**Maximum atomic spin moment and maximum gap near the Fermi level of point defects in crystals that contain hafnium from calculation**

Using VASP with mBJ, we calculated the maximum atomic spin moment and maximum gap near the Fermi level of 7 point defects in crystals that contain hafnium, and the results are collected in the table. Prior to these calculations, PBEsol was used to relax the structures.

| crystal | crystal structure | defect | max. spin moment of an atom (μB) | max. gap near the Fermi level (eV) |
|---|---|---|---|---|
| Mg2HfSiAs4 | I-4 | Al-doped, cell of 32 atoms | 0.081 | 1.356 |
| ZrHfSi2O8 | I-4m2 | 16.7% Ga | 0.187 | 5.446 |
| ZrHf3O8 | I-42m | Li interstitial, cell of 25 atoms | 0.266 | 4.251 |
| HfTiO4 | P2_12_12 | 12.5% F | 0.776 | 3.023 |
| ZrHfO4 | P-4m2 | Ta-doped, cell of 24 atoms | 0.779 | 4.420 |
| Zr3HfO8 | I-42m | Ta-doped, cell of 24 atoms | 0.789 | 4.326 |
| Zr2HfTiO8 | Pm | H interstitial, cell of 25 atoms | 0.803 | 3.309 |

Comparing maximum atomic spin moment with maximum gap near the Fermi level across the entries reveals no clear pattern. Values of maximum gap near the Fermi level range from 1.356 eV for Al-doped Mg2HfSiAs4 up to 5.446 eV for ZrHfSi2O8 with 16.7% Ga.